### Outward shift of the neighbours and defect formation energy across titanium vacancies

The table lists outward shift of the neighbours and defect formation energy for 9 titanium vacancies, calculated at the SevenNet-l3i5 level with SevenNet 0.13.0.

| crystal | crystal structure | defect | mean outward shift of neighbours (Å) | defect formation energy (eV) |
|---|---|---|---|---|
| Ti2CN | P-3m1 | Ti vacancy (next to 3 C and 3 N), cell of 47 atoms | 0.10 | 6.08 |
| Ti2AlN | P6_3/mmc | Ti vacancy, cell of 31 atoms | 0.06 | 2.92 |
| Ti4CN3 | Cmmm | Ti vacancy (next to 1 C and 5 N), cell of 31 atoms | 0.09 | 4.50 |
| TiCo2 | cubic Laves | Ti vacancy, cell of 23 atoms | -0.03 | 1.48 |
| Ti3PbO8 | Cmmm | Ti vacancy (site 1 of 2), cell of 23 atoms | 0.20 | 14.13 |
| TiTaNbC3 | Pm | Ti vacancy (site 2 of 2), cell of 23 atoms | 0.08 | 6.07 |
| Ti8C5 | R-3m | Ti vacancy (3-fold site), cell of 25 atoms | 0.09 | 3.50 |
| Ti5Si3 | P6_3/mcm | Ti vacancy (15-fold site), cell of 31 atoms | 0.00 | 2.03 |
| BaSrTi2O6 | R3m | Ti vacancy (site 1 of 2), cell of 39 atoms | 0.14 | 14.18 |

Extremes of outward shift of the neighbours: the Ti vacancy in Ti3PbO8 at 0.20 Å and the Ti vacancy in TiCo2 at -0.03 Å. Outward shift of the neighbours and defect formation energy tend to increase together across the table. Compared with the Ti vacancy in TiTaNbC3, the Ti vacancy in Ti8C5 has a larger outward shift of the neighbours, 0.09 Å against 0.08 Å, but a lower defect formation energy, 3.50 eV against 6.07 eV. The defects are neutral, and their energies refer to atoms exchanged with the pure elements.